**Table of mean nearest-neighbour distance, formation energy and minimum direct gap for crystals of space group R-3m**

This table covers 16 crystals of space group R-3m. For each it gives mean nearest-neighbour distance, formation energy and minimum direct gap, as calculated with rev-vdW-DF2 using VASP 6.6.1.

```
crystal      mean nearest-neighbour distance (Å)  formation energy (eV/atom)  minimum direct gap (eV)
BTe                                         1.99                       0.188                    2.327
PbSb2Te4                                    3.11                      −0.198                    0.167
GeBi2P2I2                                   2.93                      −0.225                    0.198
GeBi2Sb2I2                                  3.11                      −0.231                    0.303
Bi4Te5Se                                    3.10                      −0.262                    0.184
Bi2Te2S                                     3.03                      −0.328                    0.174
AlTe                                        2.63                      −0.375                    1.357
Pb4Sb2Te2S5                                 2.97                      −0.493                    0.209
Pb4Bi2Te2S5                                 3.00                      −0.534                    0.356
Pb2SeS                                      3.01                      −0.615                    0.366
ZnGa2S4                                     2.29                      −0.760                    1.028
Zn3CdCl8                                    2.50                      −1.224                    3.755
GePbI2F2                                    2.80                      −1.309                    2.067
BaGeI2F2                                    2.89                      −1.734                    1.611
CdSnF4                                      2.38                      −2.292                    3.191
CaCl2                                       2.75                      −2.588                    5.390
```

Of these crystals, BTe has the highest formation energy, at 0.188 eV/atom. CaCl2 has the lowest formation energy, at −2.588 eV/atom. Where the minimum direct gap is larger, the formation energy is mostly lower. This does not hold for BTe and Pb4Sb2Te2S5. BTe has the larger minimum direct gap of the two, 2.327 eV against 0.209 eV. Its formation energy of 0.188 eV/atom is higher than the −0.493 eV/atom of Pb4Sb2Te2S5. The 3 crystals that contain fluorine have a mean formation energy of −1.778 eV/atom. The rest average −0.588 eV/atom.

Calculations of this kind do not show whether all of these crystals can be made. Some exist only on paper.